### Calculated formation energy, lattice parameter c, band gap and volume per atom for crystals of space group P-4m2

The table below lists the formation energy, lattice parameter c, band gap and volume per atom of 10 crystals of space group P-4m2, all calculated with rSCAN in GPAW.

| crystal | formation energy (eV/atom) | c (Å) | band gap (eV) | volume per atom (Å³) |
|---|---|---|---|---|
| HfSiC2 | -0.095 | 4.79 | 0.0 | 13.07 |
| YGaN2 | -0.962 | 4.86 | 0.8 | 14.67 |
| Be2SeS | -1.091 | 5.01 | 3.0 | 15.78 |
| TaAlO4 | -2.988 | 5.15 | 3.5 | 9.81 |
| ScTaO4 | -3.355 | 5.17 | 3.1 | 10.48 |
| LuTaO4 | -3.339 | 5.32 | 2.5 | 11.12 |
| TlCuS2 | -0.345 | 5.58 | 0.0 | 22.21 |
| LaTaO4 | -3.159 | 5.76 | 2.4 | 12.50 |
| Hg2SeS | -0.279 | 6.07 | 0.0 | 27.94 |
| TlCuTe2 | -0.180 | 6.28 | 0.0 | 31.36 |

The volume per atom is largest for TlCuTe2 (31.36 Å³) and smallest for TaAlO4 (9.81 Å³). There is a tendency for a larger band gap to go with a smaller volume per atom. It is a tendency, not a strict rule. An example that does not fit is Be2SeS, whose band gap of 3.0 eV is larger than the 0.0 eV of HfSiC2, while its volume per atom, at 15.78 Å³, is larger than the 13.07 Å³ of HfSiC2. If you separate out the 4 crystals that contain tantalum, their mean volume per atom is 10.98 Å³, compared with 20.84 Å³ for the rest.